Progress table: maximum atomic spin moment and change in volume per atom of point defects in crystals that contain iron

I have now computed maximum atomic spin moment and change in volume per atom for 11 point defects in crystals that contain iron with r2SCAN, running VASP, and the results are collected in the following table.

| crystal | crystal structure | defect | max. spin moment of an atom (μB) | change in volume (%) |
|---|---|---|---|---|
| Ba2NbFeO6 | P4/mmm | 8.33% Cl | 3.846 | 10.4 |
| FeF3 | R-3c | Cl-doped, cell of 32 atoms | 4.334 | 4.3 |
| Fe3Ge | Cu3Au type | Sb-doped, cell of 32 atoms | 2.718 | 1.8 |
| Fe2N | P-31m | O-doped, cell of 27 atoms | 3.199 | 0.8 |
| LiLa2FeO6 | R-3 | Co-doped, cell of 40 atoms | 2.539 | -0.2 |
| Fe2Pd3Pt3 | P4mm | 25% Cu | 3.516 | -0.4 |
| NaFeO2 | P4_12_12 | Ni-doped, cell of 32 atoms | 3.808 | -0.6 |
| FeBO3 | R-3c | Co-doped, cell of 40 atoms | 4.105 | -0.8 |
| Fe2O3 | R-3c | 16.7% P | 3.434 | -1.0 |
| BiFeO3 | R3c | K-doped, cell of 40 atoms | 3.949 | -1.2 |
| Na4FeO4 | P-1 | 12.5% Mg | 3.915 | -2.0 |

I looked for a trend between change in volume per atom and maximum atomic spin moment but found none that is clear in these data. Among these results, Na4FeO4 with 12.5% Mg has the smallest change in volume per atom (-2.0 %) and Ba2NbFeO6 with 8.33% Cl the largest change in volume per atom (10.4 %).